Work function and density of states near the Fermi level of films with (110) faces

For 14 films with (110) faces, the table gives the work function and density of states near the Fermi level. The calculations used LDA as implemented in CP2K 2026.2. Structural relaxation had been done with r2SCAN before these calculations.

| crystal | crystal structure | film | work function (eV) | DOS within 0.2 eV of the Fermi level (states/eV per atom) |
|---|---|---|---|---|
| Ti2AlCu(110) | Pmmm | 6.9 Å | 4.458 | 1.173 |
| Al4GaCo5(110) | P4/mmm | 6.0 Å | 4.999 | 0.907 |
| Mn2Al(110) | I4/mmm | 9.7 Å | 4.880 | 0.904 |
| TiFe(110) | CsCl type | 12.4 Å | 4.532 | 0.724 |
| CoNiSiGe(110) | Pmm2 | 8.9 Å | 4.904 | 0.640 |
| TiSiGe(110) | F222 | 8.4 Å | 4.114 | 0.577 |
| InNi(110) | CsCl type | 13.2 Å | 4.752 | 0.568 |
| NiSi(110) | P4/mmm | 9.2 Å | 4.875 | 0.518 |
| ZrTi2CN2(110) | I4mm | 4.4 Å | 3.152 | 0.478 |
| VO2(110) | rutile | 12.8 Å | 5.831 | 0.393 |
| KHg2(110) | Imma | 8.6 Å | 3.113 | 0.391 |
| ScAl2GaP4(110) | P4/mmm | 10.3 Å | 4.951 | 0.328 |
| Al3Cu2Ag(110) | P2/m | 7.1 Å | 4.627 | 0.267 |
| Sc5As4Se(110) | I4/m | 12.1 Å | 4.042 | 0.232 |

The density of states near the Fermi level and the work function show no clear relation in this table. The mean work function is 4.064 eV over the 4 crystals that contain titanium and 4.697 eV over the remaining ones. VO2(110) and KHg2(110) are close in density of states near the Fermi level (0.393 states/eV per atom, 0.391 states/eV per atom) but not in work function (5.831 eV, 3.113 eV).